Calculated work function and density of states near the Fermi level for films that contain nickel

We ran r2SCAN+rVV10 calculations in VASP 6.6.1 for 12 films that contain nickel. The table gives the resulting work function and density of states near the Fermi level for each of them. The atomic positions and cell shapes were relaxed with PBEsol first.

| crystal | crystal structure | film | work function (eV) | DOS within 0.2 eV of the Fermi level (states/eV per atom) |
|---|---|---|---|---|
| NbNi3(100) | Pmmn | 4.2 Å | 4.9 | 0.8 |
| NiAuSn(001) | – | 12 Å, Sn at the surface | 4.6 | 0.6 |
| NiPd2IrGe2(001) | P-4m2 | 12.7 Å | 4.8 | 0.4 |
| NiSi(100) | Pnma | 7.7 Å | 5.0 | 0.5 |
| Al2NiAg(11-20) | R-3m | 8.4 Å | 4.4 | 0.5 |
| LaZnNi(10-10) | P-62m | 6.2 Å | 2.7 | 0.9 |
| Al4Ni3Pt(110) | P4/mmm | 8.2 Å | 4.9 | 0.4 |
| Ni3S2(0001) | R32 | 9.3 Å | 5.4 | 0.8 |
| CoNi(11-20) | R-3m | 3.7 Å | 4.4 | 1.0 |
| MgNi(110) | CsCl type | 6.4 Å | 4.2 | 0.5 |
| Ni2CuSn(010) | Ama2 | 9.2 Å | 4.7 | 0.7 |
| NiTeSe(11-20) | P3m1 | 7.4 Å | 4.9 | 0.6 |

Knowing the density of states near the Fermi level of a crystal here does not tell you much about its work function. The work function is largest for Ni3S2(0001) (5.4 eV) and smallest for LaZnNi(10-10) (2.7 eV).